On the defect formation energy and density of states near the Fermi level of oxygen vacancies

In the table that follows, 8 oxygen vacancies are listed together with their defect formation energy and density of states near the Fermi level, as calculated with PBE in VASP.

| crystal | crystal structure | defect | defect formation energy (eV) | DOS within 0.4 eV of the Fermi level (states/eV per atom) |
|---|---|---|---|---|
| CdCu3O4 | P3m1 | O vacancy (site 3 of 4), cell of 31 atoms | 0.975 | 0.82 |
| Fe2TeO6 | P4_2/mnm | O vacancy (site 1 of 2), cell of 35 atoms | 1.723 | 0.51 |
| RuO2 | P4_2/mnm | O vacancy, cell of 23 atoms | 1.997 | 0.73 |
| IrWO6 | P4/mmm | O vacancy (next to 2 Ir), cell of 31 atoms | 2.367 | 0.51 |
| HfWO5 | Pm | O vacancy (site 4 of 5), cell of 27 atoms | 4.340 | 0.17 |
| Ti2VWO8 | Cmm2 | O vacancy (site 1 of 4), cell of 23 atoms | 4.808 | 0.43 |
| HfVO4 | Cmmm | O vacancy (next to 2 Hf and 1 V), cell of 23 atoms | 4.901 | 0.48 |
| Ba2YTi3O8 | P4/mmm | O vacancy (site 3 of 3), cell of 27 atoms | 5.297 | 0.34 |

The defect formation energy and the density of states near the Fermi level are broadly related in the opposite sense, a higher defect formation energy usually going with a lower density of states near the Fermi level. The tendency does not hold for the O vacancy in HfVO4 and the O vacancy in HfWO5. Here the O vacancy in HfVO4 has the higher defect formation energy (4.901 eV, against 4.340 eV for the O vacancy in HfWO5), but its density of states near the Fermi level, 0.48 states/eV per atom, is higher than the 0.17 states/eV per atom found for the O vacancy in HfWO5. The defect formation energy ranges from 0.975 eV for the O vacancy in CdCu3O4 to 5.297 eV for the O vacancy in Ba2YTi3O8. The defects are neutral, and their energies refer to atoms exchanged with the pure elements.